**Table of substitution energy and distance to the site's neighbours for bismuth-doped crystals**

This table holds calculated values for 11 bismuth-doped crystals. It gives their substitution energy and distance to the site's neighbours. MACE-MPA-0 in MACE was used.

```
crystal     crystal structure                             defect  substitution energy (eV)  mean distance to neighbours (Å)
HgTe                   P3_221         Bi-doped, cell of 24 atoms                    -0.062                             3.08
Nb3ReSe8                    –  Bi-doped, sheet, cell of 36 atoms                     2.613                             2.90
PdPtSi2                Pmc2_1         Bi-doped, cell of 32 atoms                     1.712                             2.80
SiGe4Sn                  P2_1         Bi-doped, cell of 36 atoms                     0.515                             2.73
BaLi4Se2I2             P4/mmm         Bi-doped, cell of 36 atoms                     3.111                             2.72
SiGe3                   P-4m2         Bi-doped, cell of 32 atoms                     0.953                             2.69
CaCu2O3                  Pmmn         Bi-doped, cell of 48 atoms                     3.995                             2.40
HfTi2CN2                P-3m1         Bi-doped, cell of 24 atoms                     7.871                             2.37
VSiC2                    P3m1         Bi-doped, cell of 48 atoms                     3.389                             2.27
SiGe2SnO8                Cmm2         Bi-doped, cell of 24 atoms                     3.326                             2.17
ZrHfSi2O8               I-4m2         Bi-doped, cell of 36 atoms                     8.597                             2.09
```

Crystals with a higher substitution energy mostly have a smaller distance to the site's neighbours. One exception is Bi-doped Nb3ReSe8. It has a higher substitution energy than Bi-doped SiGe4Sn (2.613 eV against 0.515 eV), but a larger distance to the site's neighbours (2.90 Å against 2.73 Å). Bi-doped CaCu2O3 and Bi-doped SiGe2SnO8 are another exception. Bi-doped CaCu2O3 has the higher substitution energy (3.995 eV against 3.326 eV), but its distance to the site's neighbours is larger: 2.40 Å against 2.17 Å.

We treat neutral defects only. The energies assume exchange of atoms with the pure elements.